Here are outward shift of the neighbours and maximum shift of a host atom of 13 point defects in crystals that contain arsenic. Every number comes from a PBE calculation in VASP.

| crystal | crystal structure | defect | mean outward shift of neighbours (Å) | max. shift of a host atom (Å) |
|---|---|---|---|---|
| Al2AsP | R3m | As-on-Al antisite (next to 1 As and 3 P), cell of 28 atoms | 0.141 | 0.16 |
| Al5GaAsP5 | Pmm2 | Al-on-P antisite (next to 2 Al and 2 Ga), cell of 24 atoms | 0.139 | 0.19 |
| Ga5As4P | R3m | As-on-Ga antisite (site 4 of 5), cell of 30 atoms | 0.120 | 0.15 |
| Al3In3SbAs5 | Cm | Sb-on-In antisite (site 2 of 3), cell of 36 atoms | 0.093 | 0.21 |
| In2AsP | R3m | As-on-P antisite, cell of 28 atoms | 0.067 | 0.07 |
| In3AsP2 | Imm2 | As-on-P antisite, cell of 30 atoms | 0.066 | 0.07 |
| Ga2AsP | P3m1 | As-on-P antisite, cell of 36 atoms | 0.066 | 0.08 |
| Ga4As3P | I-42m | Ga-on-As antisite (site 1 of 2), cell of 32 atoms | 0.020 | 0.06 |
| In6As5P | P3m1 | P-on-As antisite (site 2 of 5), cell of 36 atoms | -0.070 | 0.07 |
| In3SbAsP | Pm | P-on-In antisite (site 1 of 6), cell of 24 atoms | -0.110 | 0.15 |
| Ga4In3As7 | R3m | Ga-on-In antisite (site 2 of 3), cell of 42 atoms | -0.135 | 0.15 |
| AlIn2As3 | I-4m2 | Al-on-In antisite, cell of 30 atoms | -0.149 | 0.15 |
| In3AsPN | P3m1 | N-on-P antisite (site 2 of 2), cell of 36 atoms | -0.298 | 0.33 |

Outward shift of the neighbours ranges from -0.298 Å for the N-on-P antisite in In3AsPN to 0.141 Å for the As-on-Al antisite in Al2AsP. There is no discernible trend of maximum shift of a host atom with outward shift of the neighbours among these entries.